Films with (110) faces that contain phosphorus: calculated mean nearest-neighbour distance, surface energy and band gap

The table lists the mean nearest-neighbour distance, surface energy and band gap of 17 films with (110) faces that contain phosphorus, calculated with PBEsol in VASP.

```json
[
  {"crystal": "NbP(110)", "crystal structure": "I4_1md", "film": "4.7 Å", "mean nearest-neighbour distance (Å)": 2.4843, "surface energy (J/m²)": 2.30, "band gap (eV)": 0.0},
  {"crystal": "LuNiP(110)", "crystal structure": "half-Heusler", "film": "6.1 Å", "mean nearest-neighbour distance (Å)": 2.4135, "surface energy (J/m²)": 1.71, "band gap (eV)": 0.0},
  {"crystal": "VNiP(110)", "crystal structure": "half-Heusler", "film": "5.7 Å", "mean nearest-neighbour distance (Å)": 2.2824, "surface energy (J/m²)": 1.58, "band gap (eV)": 0.0},
  {"crystal": "AlP(110)", "crystal structure": "zinc blende", "film": "13.6 Å", "mean nearest-neighbour distance (Å)": 2.3476, "surface energy (J/m²)": 0.99, "band gap (eV)": 0.9},
  {"crystal": "MgSiP2(110)", "crystal structure": "I-42d", "film": "16.2 Å", "mean nearest-neighbour distance (Å)": 2.2987, "surface energy (J/m²)": 0.88, "band gap (eV)": 1.1},
  {"crystal": "InP(110)", "crystal structure": "rock salt", "film": "5.8 Å", "mean nearest-neighbour distance (Å)": 2.6818, "surface energy (J/m²)": 0.87, "band gap (eV)": 0.0},
  {"crystal": "Sr2InPO6(110)", "crystal structure": "Fm-3m", "film": "5.4 Å", "mean nearest-neighbour distance (Å)": 1.7989, "surface energy (J/m²)": 0.86, "band gap (eV)": 2.0},
  {"crystal": "ZnSnP2(110)", "crystal structure": "I-42d", "film": "7.9 Å", "mean nearest-neighbour distance (Å)": 2.3760, "surface energy (J/m²)": 0.79, "band gap (eV)": 0.6},
  {"crystal": "ZnSiP2(110)", "crystal structure": "I-42d", "film": "3.8 Å", "mean nearest-neighbour distance (Å)": 2.1994, "surface energy (J/m²)": 0.78, "band gap (eV)": 1.5},
  {"crystal": "Ga3AsP2(110)", "crystal structure": "Cmc2_1", "film": "11.4 Å", "mean nearest-neighbour distance (Å)": 2.3445, "surface energy (J/m²)": 0.71, "band gap (eV)": 1.3},
  {"crystal": "CdSnP2(110)", "crystal structure": "I-42d", "film": "6.3 Å", "mean nearest-neighbour distance (Å)": 2.4904, "surface energy (J/m²)": 0.70, "band gap (eV)": 0.4},
  {"crystal": "GaP(110)", "crystal structure": "zinc blende", "film": "3.8 Å", "mean nearest-neighbour distance (Å)": 2.2817, "surface energy (J/m²)": 0.70, "band gap (eV)": 1.8},
  {"crystal": "Ga2InP3(110)", "crystal structure": "Cmc2_1", "film": "7.7 Å", "mean nearest-neighbour distance (Å)": 2.3552, "surface energy (J/m²)": 0.68, "band gap (eV)": 1.8},
  {"crystal": "In2AsP(110)", "crystal structure": "I-42d", "film": "6.3 Å", "mean nearest-neighbour distance (Å)": 2.5572, "surface energy (J/m²)": 0.65, "band gap (eV)": 0.4},
  {"crystal": "GaInP2(110)", "crystal structure": "I-42d", "film": "4.0 Å", "mean nearest-neighbour distance (Å)": 2.3435, "surface energy (J/m²)": 0.62, "band gap (eV)": 1.7},
  {"crystal": "SnP(110)", "crystal structure": "I4mm", "film": "10.8 Å", "mean nearest-neighbour distance (Å)": 2.6199, "surface energy (J/m²)": 0.60, "band gap (eV)": 0.0},
  {"crystal": "Li2GaPTe(110)", "crystal structure": "P4/mmm", "film": "5.0 Å", "mean nearest-neighbour distance (Å)": 2.5298, "surface energy (J/m²)": 0.38, "band gap (eV)": 0.0}
]
```

Of the crystals listed, InP(110) has the largest mean nearest-neighbour distance (2.6818 Å) and Sr2InPO6(110) the smallest (1.7989 Å). As a rule, though not always, a larger band gap comes with a smaller mean nearest-neighbour distance. ZnSnP2(110) does not follow this pattern: its band gap is larger than that of VNiP(110) (0.6 eV against 0.0 eV), yet its mean nearest-neighbour distance is larger (2.3760 Å against 2.2824 Å).